The table lists the ionisation energy, electron affinity and minimum direct gap of 11 films that contain tellurium, calculated with PBE+D3(BJ) in VASP 6.6.1. All structures had been relaxed beforehand with PBEsol.

| crystal | crystal structure | film | ionisation energy (eV) | electron affinity (eV) | minimum direct gap (eV) |
|---|---|---|---|---|---|
| KNaLi2Te2(110) | Pmma | 4.6 Å | 3.931 | 1.84 | 2.088 |
| GaCuTeS(11-20) | R3m | 4.0 Å | 5.342 | 3.64 | 1.777 |
| CdTe(11-20) | wurtzite | 9.2 Å | 5.373 | 3.65 | 1.726 |
| ZnTe(10-10) | wurtzite | 14.8 Å | 5.095 | 3.47 | 1.624 |
| ZnCd2Te3(11-20) | P3m1 | 9.0 Å | 5.230 | 3.63 | 1.601 |
| ZnCdTe2(110) | I-42d | 11.1 Å | 5.165 | 3.61 | 1.556 |
| Cd5TeSeS3(11-20) | R3m | 8.5 Å | 5.623 | 4.15 | 1.468 |
| Cd3Te2Se(100) | I-4m2 | 6.7 Å | 5.248 | 3.87 | 1.381 |
| ZnHg2Te2Se(100) | Imm2 | 4.4 Å | 5.051 | 3.80 | 1.253 |
| Be2Cd3TeS4(100) | I-4m2 | 7.7 Å | 4.384 | 3.68 | 0.708 |
| InTe(010) | C2/m | 6.7 Å | 4.751 | 4.58 | 0.307 |

- KNaLi2Te2(110) has the largest minimum direct gap in the table, 2.088 eV, and InTe(010) has the smallest minimum direct gap, 0.307 eV.
- There is a tendency for the minimum direct gap to be smaller when the electron affinity is larger.
- The tendency does not hold for CdTe(11-20) and ZnCdTe2(110). Although CdTe(11-20) has a larger electron affinity (3.65 eV against 3.61 eV), its minimum direct gap of 1.726 eV is larger than the 1.556 eV of ZnCdTe2(110).
- Cd5TeSeS3(11-20) and Be2Cd3TeS4(100) also go against the tendency. With 4.15 eV, Cd5TeSeS3(11-20) has a larger electron affinity than Be2Cd3TeS4(100) with 3.68 eV. Its minimum direct gap is nevertheless larger: 1.468 eV against 0.708 eV.